**Computed Poisson's ratio and elastic constant C44 of crystals that contain lithium**

Below are the Poisson's ratio and elastic constant C44 of 11 crystals that contain lithium. All values were calculated with MACE-MPA-0 using MACE 0.3.16.

```json
[
  {"crystal": "Li2TaSbO6", "structure": "R-3", "Poisson's ratio": 0.216, "C44 (GPa)": 112.1},
  {"crystal": "Li2NbCr3O8", "structure": "R-3m", "Poisson's ratio": 0.314, "C44 (GPa)": 40.8},
  {"crystal": "LiAg2Sn", "structure": "Heusler", "Poisson's ratio": 0.386, "C44 (GPa)": 38.4},
  {"crystal": "LiMg2InS4", "structure": "I-42m", "Poisson's ratio": 0.312, "C44 (GPa)": 30.1},
  {"crystal": "Li3NbGa3O8", "structure": "R-3m", "Poisson's ratio": 0.302, "C44 (GPa)": 24.0},
  {"crystal": "Li16Ta2As8O", "structure": "R-3", "Poisson's ratio": 0.248, "C44 (GPa)": 22.5},
  {"crystal": "LiAgSb2O6", "structure": "R32", "Poisson's ratio": 0.365, "C44 (GPa)": 21.2},
  {"crystal": "LiGaSeS", "structure": "P3m1", "Poisson's ratio": 0.298, "C44 (GPa)": 17.9},
  {"crystal": "Li2CS3", "structure": "P6_3/mcm", "Poisson's ratio": 0.272, "C44 (GPa)": 16.9},
  {"crystal": "LiAlS2", "structure": "P3m1", "Poisson's ratio": 0.314, "C44 (GPa)": 12.0},
  {"crystal": "NaLiS2", "structure": "P3m1", "Poisson's ratio": 0.320, "C44 (GPa)": 6.9}
]
```

Elastic constant C44 shows no clear dependence on Poisson's ratio here.